For 8 crystals that contain palladium, the table gives the density of states near the Fermi level and net spin moment per atom that PBEsol calculations in CP2K yield. PBE provides the relaxed crystal structures that these calculations start from. The calculations do not produce the mean atomic mass. It follows from the formula.

| crystal | DOS within 0.2 eV of the Fermi level (states/eV per atom) | mean atomic mass (u) | net moment per atom (μB) |
|---|---|---|---|
| Ni3Pd (R-3m) | 2.9 | 71 | 0.0 |
| CoPd (P-3m1) | 3.2 | 83 | 0.0 |
| NiPd (WC type) | 2.0 | 83 | 0.6 |
| Ni2Pd (CdI2 type) | 1.7 | 75 | 0.6 |
| Ni2Pd (P6_3/mmc) | 2.0 | 75 | 0.6 |
| Co2Pd (CdI2 type) | 0.9 | 75 | 1.3 |
| MnFeNiPd (Pmmm) | 1.0 | 69 | 1.9 |
| Mn2CoPd (P4/mmm) | 0.5 | 69 | 2.3 |

The net spin moment per atom and the density of states near the Fermi level tend to move in opposite directions: a larger net spin moment per atom usually comes with a lower density of states near the Fermi level. MnFeNiPd runs against this tendency: its net spin moment per atom is larger than that of Co2Pd (1.9 μB against 1.3 μB), yet its density of states near the Fermi level is higher (1.0 states/eV per atom against 0.9 states/eV per atom).